Crystals of three elements and their calculated formation energy and maximum atomic spin moment

We calculated the formation energy and maximum atomic spin moment of 14 crystals of three elements with PBE as implemented in the unnamed plane-wave code, and the table that follows reports the values obtained. The mean atomic mass is included for comparison. It follows from the formula and is not an outcome of the calculations.

| crystal | structure | formation energy (eV/atom) | max. spin moment of an atom (μB) | mean atomic mass (u) |
|---|---|---|---|---|
| VSnS4 | Imma | −0.54 | 0.86 | 49.6 |
| Zr5Mn5Si6 | P31m | −0.49 | 2.86 | 56.2 |
| NiSb2O4 | P4_2/mbc | −1.10 | 1.56 | 52.3 |
| MgMnF4 | P4/mmm | −2.81 | 4.33 | 25.9 |
| FeNiW6 | Pm-3 | 0.13 | 1.77 | 152.2 |
| Mn2AlP | P2_1 | −0.42 | 1.24 | 42.0 |
| Nb3Co5Ni3 | Cm | −0.14 | 0.71 | 68.1 |
| FeCo6Ni5 | P3m1 | −0.01 | 2.50 | 58.6 |
| NbRuO4 | I-4m2 | −1.73 | 0.43 | 43.0 |
| Be3CoO4 | I-42m | −2.11 | 2.26 | 18.7 |
| Mn2SiGe | P2_1 | −0.27 | 1.12 | 52.6 |
| FeCoB2 | Cc | −0.36 | 1.02 | 34.1 |
| TmLuIn2 | Heusler | −0.42 | 1.25 | 143.4 |
| Lu2Co3Si5 | Ibam | −0.74 | 0.23 | 66.7 |

Within the table, MgMnF4 has the largest maximum atomic spin moment, at 4.33 μB, while Lu2Co3Si5 has the smallest, at 0.23 μB. Sorting the crystals by maximum atomic spin moment does not bring their mean atomic mass into any recognizable order. The comparison of Mn2AlP with TmLuIn2 shows that a similar maximum atomic spin moment (1.24 μB and 1.25 μB) can go along with a distinctly different mean atomic mass (42.0 u and 143.4 u). Splitting the table into the 4 crystals that contain manganese and the rest, we obtain mean maximum atomic spin moment values of 2.39 μB and 1.26 μB, respectively.